We consider here 13 nickel-doped crystals, whose density of states near the Fermi level and substitution energy were computed with PBEsol in VASP 6.6.1 and are listed in the table that follows.

```
crystal    crystal structure                      defect  DOS within 0.4 eV of the Fermi level (states/eV per atom)  substitution energy (eV)
Hg4Pt                  Im-3m  Ni-doped, cell of 25 atoms                                                      0.212                     0.523
Cu3AsS4               Pmn2_1  Ni-doped, cell of 32 atoms                                                      0.311                     0.086
CoCuSi2               Pmc2_1  Ni-doped, cell of 32 atoms                                                      0.318                     0.270
Al2CuPt                 P4mm  Ni-doped, cell of 32 atoms                                                      0.334                     0.596
TaIrSi                  Pnma  Ni-doped, cell of 24 atoms                                                      0.348                     0.474
YGa5Co                P4/mmm  Ni-doped, cell of 28 atoms                                                      0.358                     0.067
MnAl12                  Im-3  Ni-doped, cell of 26 atoms                                                      0.405                    -0.311
Co3Ru2Si5             P4/mmm  Ni-doped, cell of 40 atoms                                                      0.513                     0.293
MnPd               CsCl type  Ni-doped, cell of 32 atoms                                                      0.654                     0.554
IrMo3                  Pm-3n  Ni-doped, cell of 32 atoms                                                      1.060                     0.518
Nb3Au                  Pm-3n  Ni-doped, cell of 32 atoms                                                      1.150                     0.317
HfCo2            cubic Laves  Ni-doped, cell of 24 atoms                                                      1.242                    -0.112
Rh                       fcc  Ni-doped, cell of 27 atoms                                                      1.415                     0.277
```

As far as these crystals are concerned, the density of states near the Fermi level and the substitution energy seem to vary independently. Of the crystals in the table, Ni-doped Rh has the highest density of states near the Fermi level, at 1.415 states/eV per atom, and Ni-doped Hg4Pt the lowest, at 0.212 states/eV per atom. Each defect is treated as neutral, with its energy referred to the pure elements as the source or sink of atoms.